# Computed density and volume per atom for crystals of two elements

Listed here are 14 crystals of two elements with their density and volume per atom, calculated with TPSS in VASP. Unlike the other columns, the mean atomic mass comes from the formula, not from the calculations.

\begin{tabular}{lrrrr}
\hline
crystal & structure & mean atomic mass (u) & density (g/cm³) & volume per atom (Å³) \\
\hline
MgO & P6\_3mc & 20.2 & 2.77 & 12.1 \\
TiAl & Pmma & 37.4 & 3.91 & 15.9 \\
ZrO & P-62m & 53.6 & 6.91 & 12.9 \\
Ge3C & P-3m1 & 57.5 & 5.25 & 18.2 \\
LiI & rock salt & 66.9 & 4.28 & 26.0 \\
Nb3Al & Pm-3n & 76.4 & 7.33 & 17.3 \\
KSn2 & cubic Laves & 92.2 & 4.79 & 32.0 \\
CuIr & P4/mmm & 127.9 & 16.17 & 13.1 \\
LiAu2 & Cmmm & 133.6 & 12.77 & 17.4 \\
AuPd & P-3m1 & 151.7 & 15.50 & 16.2 \\
KBi2 & cubic Laves & 152.4 & 6.92 & 36.6 \\
Hf2Cd & I4/mmm & 156.5 & 12.18 & 21.3 \\
TlI & CsCl type & 165.6 & 7.27 & 37.8 \\
LaAu2 & Imma & 177.6 & 12.49 & 23.6 \\
\hline
\end{tabular}

The density ranges from 2.77 g/cm³ for MgO to 16.17 g/cm³ for CuIr. In general, a higher mean atomic mass goes with a higher density, with some exceptions. TlI and CuIr go against this tendency. The mean atomic mass of TlI is higher (165.6 u against 127.9 u), yet its density is lower (7.27 g/cm³ against 16.17 g/cm³). Although TlI has the heavier atoms, its density is lower than that of CuIr. This follows from its larger volume per atom, 37.8 Å³ against 13.1 Å³. AuPd and KBi2 are close in mean atomic mass (151.7 u, 152.4 u) but not in density (15.50 g/cm³, 6.92 g/cm³). The 3 crystals that contain gold have a mean density of 13.59 g/cm³. The others have a mean of 7.07 g/cm³.